## Table of formation energy, mean nearest-neighbour distance and longitudinal speed of sound, crystals of four elements

Calculated formation energy, mean nearest-neighbour distance and longitudinal speed of sound for 18 crystals of four elements follow. Method: SevenNet-l3i5+D3(BJ), program: SevenNet 0.13.0.

| crystal | formation energy (eV/atom) | mean nearest-neighbour distance (Å) | longitudinal speed of sound (km/s) |
|---|---|---|---|
| LaTaPb2O6 (R-3) | −2.3695 | 2.163 | 4.075 |
| BaSr3Sn4O8 (P1) | −2.1054 | 2.221 | 3.674 |
| NaYSn2O6 (P4/mmm) | −2.0886 | 2.166 | 6.808 |
| MgZn4CdTe6 (Cm) | −0.4439 | 2.672 | 3.501 |
| Hf2GeSnO8 (Immm) | −2.6284 | 1.983 | 6.479 |
| AlIn4As4P (Cm) | −0.2357 | 2.546 | 4.237 |
| AlGa2InO6 (P-3m1) | −2.0468 | 1.970 | 6.997 |
| Zn2AlAgO4 (I-42m) | −1.6297 | 1.901 | 5.361 |
| Mg2HfTiO6 (R3) | −3.1411 | 1.971 | 6.768 |
| HfTiZn2O6 (R3) | −2.5330 | 1.965 | 6.410 |
| ScGaIn2O6 (P-6m2) | −2.1733 | 2.046 | 6.388 |
| CsNaI2O8 (R-3m) | −0.7907 | 1.955 | 2.455 |
| AlGa2InSb4 (Cm) | −0.0703 | 2.662 | 3.481 |
| Al2GaInO6 (R3) | −2.3982 | 1.914 | 7.734 |
| Sc2AlInO6 (P-6m2) | −2.8786 | 2.003 | 7.531 |
| HfSiSn2O8 (Cmm2) | −2.3738 | 1.918 | 7.129 |
| Ge3SnBi4O14 (R-3m) | −1.5484 | 2.031 | 5.767 |
| Ba2TaGaO6 (Fm-3m) | −2.8111 | 2.184 | 5.912 |

Crystals with a higher formation energy mostly have a lower longitudinal speed of sound. AlGa2InO6 and Ba2TaGaO6 go against this tendency. AlGa2InO6 has the higher formation energy (−2.0468 eV/atom against −2.8111 eV/atom), yet its longitudinal speed of sound is higher: 6.997 km/s against 5.912 km/s. Of all entries, Al2GaInO6 shows the highest longitudinal speed of sound (7.734 km/s) and CsNaI2O8 the lowest (2.455 km/s).